Maximum shift of a host atom, maximum atomic spin moment and outward shift of the neighbours of point defects in crystals that contain manganese

We calculated the maximum shift of a host atom, maximum atomic spin moment and outward shift of the neighbours of 11 point defects in crystals that contain manganese with PBEsol in Quantum ESPRESSO 7.5. The results are collected in the table below.

| crystal | crystal structure | defect | max. shift of a host atom (Å) | max. spin moment of an atom (μB) | mean outward shift of neighbours (Å) |
|---|---|---|---|---|---|
| MnO2 | rutile | Mn vacancy, cell of 23 atoms | 0.18 | 1.903 | 0.126 |
| CaMnSi | P4/nmm | Si-on-Mn antisite, cell of 24 atoms | 0.19 | 1.954 | 0.159 |
| BaMnO3 | P6_3/mmc | Mn vacancy, cell of 39 atoms | 0.29 | 2.108 | 0.186 |
| MgMn4O8 | R-3m | Mg-on-Mn antisite (site 2 of 2), cell of 26 atoms | 0.07 | 2.390 | 0.060 |
| MnGaCo2 | Heusler | Co vacancy, cell of 31 atoms | 0.11 | 2.742 | −0.089 |
| KMnO2 | Pnma | K vacancy, cell of 31 atoms | 1.44 | 2.994 | 0.197 |
| MnNiSb | half-Heusler | Sb vacancy, cell of 23 atoms | 0.03 | 3.636 | 0.014 |
| Mn2ZnO4 | I4_1/amd | Mn-on-Zn antisite, cell of 28 atoms | 0.03 | 3.688 | 0.020 |
| Mn3Te2Se | P-3m1 | Mn vacancy (next to 3 Se and 3 Te), cell of 23 atoms | 0.07 | 3.956 | 0.030 |
| MnCO3 | R-3c | Mn vacancy, cell of 39 atoms | 0.32 | 4.107 | 0.234 |
| NaMnCl3 | R-3 | Na vacancy, cell of 29 atoms | 0.10 | 4.274 | 0.077 |

As a rule of thumb for this table, the larger the maximum shift of a host atom, the larger the outward shift of the neighbours. Not every pair of crystals follows it. The Co vacancy in MnGaCo2 and the Mg-on-Mn antisite in MgMn4O8 do not follow this tendency. The Co vacancy in MnGaCo2 has the larger maximum shift of a host atom (0.11 Å against 0.07 Å), but its outward shift of the neighbours is smaller (−0.089 Å against 0.060 Å).